Crystals of the Cu3Au type: density and lattice parameter a

For 9 crystals of the Cu3Au type we have calculated the density and lattice parameter a with BLYP+D3(BJ), and the runs were done in VASP 6.6.1. The results are tabulated below. The column of mean atomic mass comes from the chemical formula, not from the calculations.

```
crystal  density (g/cm³)  a (Å)  mean atomic mass (u)
Tc3Mo               11.0  3.879                    97
CoPd3               11.2  3.826                    95
Cd3Ir               12.2  4.157                   132
SrMg3                2.4  4.801                    40
Fe3W                12.6  3.594                    88
Hf3Au               15.4  4.287                   183
CdCu3                9.5  3.749                    76
HfH3                10.6  3.048                    45
ScAl3                3.2  4.012                    31
```

In this table there is no clear relation between mean atomic mass and lattice parameter a. Lattice parameter a runs from 3.048 Å for HfH3 up to 4.801 Å for SrMg3.